# Density of states near the Fermi level, change in volume per atom, substitution energy and distance to the site's neighbours computed for a set of point defects in crystals that contain aluminium

This table gives computed density of states near the Fermi level, change in volume per atom, substitution energy and distance to the site's neighbours for 9 point defects in crystals that contain aluminium. The calculations used LDA as implemented in CP2K.

```json
[
  {"crystal": "CaAl2", "crystal structure": "cubic Laves", "defect": "Pb-doped, cell of 48 atoms", "DOS within 0.4 eV of the Fermi level (states/eV per atom)": 0.48, "change in volume (%)": 1.10, "substitution energy (eV)": 0.112, "mean distance to neighbours (Å)": 2.9011},
  {"crystal": "YAl2", "crystal structure": "cubic Laves", "defect": "Ge-doped, cell of 24 atoms", "DOS within 0.4 eV of the Fermi level (states/eV per atom)": 0.47, "change in volume (%)": -0.44, "substitution energy (eV)": -0.193, "mean distance to neighbours (Å)": 2.7622},
  {"crystal": "AlBSb2", "crystal structure": "R3m", "defect": "Si-doped, cell of 28 atoms", "DOS within 0.4 eV of the Fermi level (states/eV per atom)": 0.16, "change in volume (%)": 3.07, "substitution energy (eV)": -0.501, "mean distance to neighbours (Å)": 2.6575},
  {"crystal": "NaAlSi", "crystal structure": "P4/nmm", "defect": "Ga-doped, cell of 24 atoms", "DOS within 0.4 eV of the Fermi level (states/eV per atom)": 0.18, "change in volume (%)": -0.14, "substitution energy (eV)": 0.023, "mean distance to neighbours (Å)": 2.5986},
  {"crystal": "AlGaBiAs", "crystal structure": "R3m", "defect": "Zn-doped, cell of 28 atoms", "DOS within 0.4 eV of the Fermi level (states/eV per atom)": 0.11, "change in volume (%)": -0.69, "substitution energy (eV)": 0.201, "mean distance to neighbours (Å)": 2.5536},
  {"crystal": "AlCuSe2", "crystal structure": "Amm2", "defect": "Si-doped, cell of 36 atoms", "DOS within 0.4 eV of the Fermi level (states/eV per atom)": 0.20, "change in volume (%)": -0.08, "substitution energy (eV)": 1.444, "mean distance to neighbours (Å)": 2.5363},
  {"crystal": "Al3Ga4BAs4N4", "crystal structure": "P3m1", "defect": "Sb-doped, cell of 32 atoms", "DOS within 0.4 eV of the Fermi level (states/eV per atom)": 0.15, "change in volume (%)": 1.80, "substitution energy (eV)": 1.775, "mean distance to neighbours (Å)": 2.4837},
  {"crystal": "Al2Ni", "crystal structure": "CdI2 type", "defect": "Ge-doped, cell of 27 atoms", "DOS within 0.4 eV of the Fermi level (states/eV per atom)": 0.41, "change in volume (%)": 0.18, "substitution energy (eV)": 0.409, "mean distance to neighbours (Å)": 2.4216},
  {"crystal": "AlGaPN", "crystal structure": "Pmm2", "defect": "Sn-doped, cell of 32 atoms", "DOS within 0.4 eV of the Fermi level (states/eV per atom)": 0.07, "change in volume (%)": 1.78, "substitution energy (eV)": 1.292, "mean distance to neighbours (Å)": 2.2802}
]
```

Among these crystals, the substitution energy is highest for Sb-doped Al3Ga4BAs4N4 (1.775 eV). It is lowest for Si-doped AlBSb2 (-0.501 eV). In most cases, the crystals with a larger distance to the site's neighbours have a lower substitution energy. Compare Pb-doped CaAl2 with Si-doped AlBSb2. The distance to the site's neighbours is larger for Pb-doped CaAl2 (2.9011 Å against 2.6575 Å). The substitution energy is higher for Pb-doped CaAl2 (0.112 eV against -0.501 eV). Si-doped AlCuSe2 and Ge-doped Al2Ni form one more exception. The larger distance to the site's neighbours belongs to Si-doped AlCuSe2 (2.5363 Å, compared with 2.4216 Å for Ge-doped Al2Ni). The substitution energy of Si-doped AlCuSe2, at 1.444 eV, is higher than the 0.409 eV found for Ge-doped Al2Ni. Zn-doped AlGaBiAs and Si-doped AlCuSe2 have nearly the same distance to the site's neighbours, at 2.5536 Å and 2.5363 Å. Their substitution energies differ clearly, at 0.201 eV and 1.444 eV. Defect energies are for neutral defects. Atoms are exchanged with the pure elements.